Crystals of space group P-6m2 and their calculated Fermi velocity and degree of spin polarisation near the Fermi level

The table below lists the Fermi velocity and degree of spin polarisation near the Fermi level of 9 crystals of space group P-6m2, as calculated with PBEsol in FLEUR. These calculations start from structures relaxed in a preceding step with PBE.

```
crystal  mean Fermi velocity (×10⁵ m/s)  degree of spin polarisation (%)
CoRu2Mo                           3.515                                0
MnZn3                             4.171                               15
Fe2TeSe                           2.690                               47
Co2NiPd                           3.028                               69
Co3Mo                             3.074                               35
NbCrN2                            2.314                               38
Mn2PbSb                           4.857                               10
ZrCrN2                            3.736                               26
CrWN2                             2.705                               41
```

Across the table, crystals with a higher Fermi velocity mostly have a lower degree of spin polarisation near the Fermi level, although the link is not strict. Not every pair fits the tendency. The Fermi velocity of Co2NiPd (3.028 ×10⁵ m/s) is higher than that of NbCrN2 (2.314 ×10⁵ m/s), but the degree of spin polarisation near the Fermi level of Co2NiPd, 69 %, is higher than the 38 % found for NbCrN2. The tendency is broken by MnZn3 and CoRu2Mo as well, since MnZn3 has the higher Fermi velocity (4.171 ×10⁵ m/s against 3.515 ×10⁵ m/s) while its degree of spin polarisation near the Fermi level, 15 %, is higher than the 0 % of CoRu2Mo. Looking at the degree of spin polarisation near the Fermi level column, Co2NiPd stands at the top with 69 %, whereas CoRu2Mo, at 0 %, has the lowest degree of spin polarisation near the Fermi level of the table.